## Calculated density, band gap, mean nearest-neighbour distance and effective electron mass of crystals of two elements

We calculated the density, band gap, mean nearest-neighbour distance and effective electron mass of 12 crystals of two elements with HSE06, using VASP 6.6.1. The values are collected below.

```
crystal  structure  density (g/cm³)  band gap (eV)  mean nearest-neighbour distance (Å)  electron mass (mₑ)
GaAs      wurtzite            5.254           1.34                               2.4548               0.064
HfSe2       Pca2_1            8.248           1.50                               2.6334               0.855
CdTe      wurtzite            5.638           1.55                               2.8408               0.100
CdP2        Pna2_1            4.120           2.13                               2.2970               0.490
SnS2         Fd-3m            4.300           2.17                               2.5648               0.420
Au2Se        Pn-3m            9.117           2.74                               2.4094               0.307
BaO2        I4/mmm            5.666           3.80                               1.8770               0.556
Ta2O5         C2/m            5.809           4.73                               1.8702               0.721
ZrO2      P4_2/nmc            6.106           5.75                               2.0726               0.792
SiO2          P2_1            2.134           7.40                               1.6049               0.566
SiO2        P3_221            2.537           7.71                               1.6100               0.506
BeO       P4_2/mnm            2.929           9.20                               1.6128               0.573
```

The band gap is largest for BeO and smallest for GaAs, with values of 9.20 eV and 1.34 eV. The mean nearest-neighbour distance and the band gap tend to move in opposite directions: where the mean nearest-neighbour distance is larger, the band gap is usually smaller. An exception appears with CdTe, whose mean nearest-neighbour distance of 2.8408 Å exceeds that of GaAs (2.4548 Å). Its band gap, 1.55 eV, is nevertheless larger than that of GaAs, 1.34 eV. A further case is BeO against SiO2 (P2_1): mean nearest-neighbour distance of 1.6128 Å for BeO and 1.6049 Å for SiO2 (P2_1), so BeO has the larger mean nearest-neighbour distance, whereas the band gap of BeO is larger (9.20 eV against 7.40 eV). The mean band gap is 6.43 eV for the 6 crystals that contain oxygen and 1.91 eV for all others.